For 13 crystals of the WC type, lattice parameter c and volume per atom were calculated with PET-MAD-S 1.6, using UPET.

\begin{tabular}{lrr}
\hline
crystal & c (Å) & volume per atom (Å³) \\
\hline
TaCu & 4.52 & 15.2 \\
TiV & 4.57 & 15.6 \\
GaN & 2.66 & 9.8 \\
TiSe & 3.40 & 17.2 \\
YZr & 5.37 & 27.4 \\
AgSb & 4.44 & 22.9 \\
LuMg & 5.47 & 26.1 \\
NbC & 2.84 & 11.7 \\
LiPd & 4.13 & 13.8 \\
MoC & 2.80 & 10.4 \\
IrRu & 4.35 & 13.9 \\
AlRu & 3.90 & 13.9 \\
VC & 2.70 & 9.0 \\
\hline
\end{tabular}

Crystals with a larger volume per atom mostly have a larger lattice parameter c as well. TiSe does not fit this trend. Its volume per atom is larger than that of IrRu (17.2 Å³ against 13.9 Å³), yet its lattice parameter c is smaller (3.40 Å against 4.35 Å). YZr has the largest volume per atom in the table, 27.4 Å³, and VC the smallest, 9.0 Å³.